**Films that contain cadmium: band gap and electron affinity**

Calculations with optB86b-vdW in VASP were carried out for 7 films that contain cadmium. The table gives the resulting band gap and electron affinity. The structures used here are those obtained from a relaxation with PBEsol.

| crystal | crystal structure | film | band gap (eV) | electron affinity (eV) |
|---|---|---|---|---|
| Cd2SeS(11-20) | P3m1 | 8.4 Å | 1.7 | 4.377 |
| CaCd2Sb2(10-11) | P-3m1 | 14.2 Å | 0.4 | 4.058 |
| CdPbSeS(11-20) | R3m | 8.2 Å | 1.2 | 3.782 |
| MgCd2S3(11-20) | P3m1 | 6.1 Å | 2.1 | 3.973 |
| HgCdTe2(11-20) | P3m1 | 4.6 Å | 1.8 | 3.602 |
| ZnCd4Se2S3(100) | Imm2 | 4.1 Å | 2.1 | 3.941 |
| ZnCdSeS(11-20) | R3m | 12.0 Å | 1.4 | 4.343 |

Comparing the electron affinity with the band gap across the table reveals no clear pattern. Of the crystals in the table, Cd2SeS(11-20) has the largest electron affinity (4.377 eV) and HgCdTe2(11-20) the smallest (3.602 eV).